Crystals of three elements: calculated median optical transition energy and mean nearest-neighbour distance

Here I collect 9 crystals of three elements and give their median optical transition energy and mean nearest-neighbour distance, each calculated with HSE06 using VASP.

| crystal | median optical transition energy (eV) | mean nearest-neighbour distance (Å) |
|---|---|---|
| Zn2SiO4 (I-42d) | 13.35 | 1.73 |
| PbTiO3 (P4mm) | 8.01 | 1.97 |
| SrSnO3 (I4/mcm) | 11.07 | 2.16 |
| ZrGeO3 (cubic perovskite) | 6.13 | 2.22 |
| AlCuSe2 (P6_3/mmc) | 6.33 | 2.34 |
| CaHF (half-Heusler) | 10.69 | 2.36 |
| CaHF (P4/nmm) | 11.01 | 2.36 |
| ScCuS2 (I-42d) | 6.12 | 2.38 |
| Ge3PbTe4 (R3m) | 2.68 | 2.85 |

Crystals with a larger mean nearest-neighbour distance mostly have a lower median optical transition energy. CaHF (half-Heusler) and ZrGeO3 go against this: with 2.36 Å against 2.22 Å, CaHF (half-Heusler) has the larger mean nearest-neighbour distance, while its median optical transition energy (10.69 eV) is higher than that of ZrGeO3 (6.13 eV). The tendency is likewise broken by CaHF (P4/nmm) and PbTiO3: the mean nearest-neighbour distance is larger for CaHF (P4/nmm) (2.36 Å) than for PbTiO3 (1.97 Å), but the median optical transition energy is higher for CaHF (P4/nmm) (11.01 eV) than for PbTiO3 (8.01 eV). CaHF (P4/nmm) and ScCuS2 have nearly the same mean nearest-neighbour distance, 2.36 Å and 2.38 Å, but clearly different median optical transition energies: 11.01 eV and 6.12 eV.